## Results for films with (110) faces: band gap, electron affinity and ionisation energy

In VASP, we ran HSEsol calculations on 7 films with (110) faces. The table holds the resulting band gap, electron affinity and ionisation energy. Note the two steps: the structures were relaxed with PBE, and the properties were calculated afterwards with a different method.

\begin{tabular}{lrrrrr}
\hline
crystal & crystal structure & film & band gap (eV) & electron affinity (eV) & ionisation energy (eV) \\
\hline
CsH(110) & CsCl type & 8.2 Å & 2.69 & 0.76 & 3.4 \\
InAs(110) & zinc blende & 10.9 Å & 1.12 & 4.19 & 5.3 \\
InP(110) & zinc blende & 12.6 Å & 1.67 & 3.98 & 5.7 \\
ZnTe(110) & zinc blende & 13.1 Å & 2.35 & 3.44 & 5.8 \\
KI(110) & CsCl type & 6.1 Å & 4.05 & 1.78 & 5.8 \\
GaCuSe2(110) & I-42d & 10.0 Å & 1.87 & 4.11 & 6.0 \\
CdSe(110) & zinc blende & 4.4 Å & 2.74 & 3.66 & 6.4 \\
\hline
\end{tabular}

Crystals with a larger band gap tend to have a smaller electron affinity. Not every pair fits. Take KI(110) (band gap 4.05 eV, electron affinity 1.78 eV) and CsH(110) (band gap 2.69 eV, electron affinity 0.76 eV): KI(110) has the larger band gap, yet its electron affinity is larger. The largest band gap in the table belongs to KI(110) and the smallest band gap to InAs(110). The band gap is practically the same for CsH(110) (2.69 eV) and for CdSe(110) (2.74 eV). Even so, the electron affinity of CsH(110) is 0.76 eV and that of CdSe(110) is 3.66 eV.